Calculations with SCAN in VASP 6.6.1 gave effective electron mass and band gap for 7 crystals of space group Pnma, as tabulated below. Geometries come from an earlier relaxation with PBE. The mean atomic mass is not a calculated result. It follows from the formula.

| crystal | electron mass (mₑ) | band gap (eV) | mean atomic mass (u) |
|---|---|---|---|
| SrCO3 | 0.593 | 5.096 | 29.53 |
| CaCO3 | 1.298 | 5.373 | 20.02 |
| BaCO3 | 0.570 | 4.796 | 39.47 |
| Bi2Se3 | 0.269 | 1.041 | 130.97 |
| MgCO3 | 1.839 | 5.233 | 16.86 |
| Bi2Te3 | 0.186 | 0.594 | 160.15 |
| Bi2S3 | 0.337 | 1.526 | 102.83 |

The table shows a tendency for band gap to be smaller where mean atomic mass is higher. CaCO3 and MgCO3 do not fit this pattern. Mean atomic mass is higher for CaCO3 (20.02 u against 16.86 u), while its band gap is larger (5.373 eV against 5.233 eV).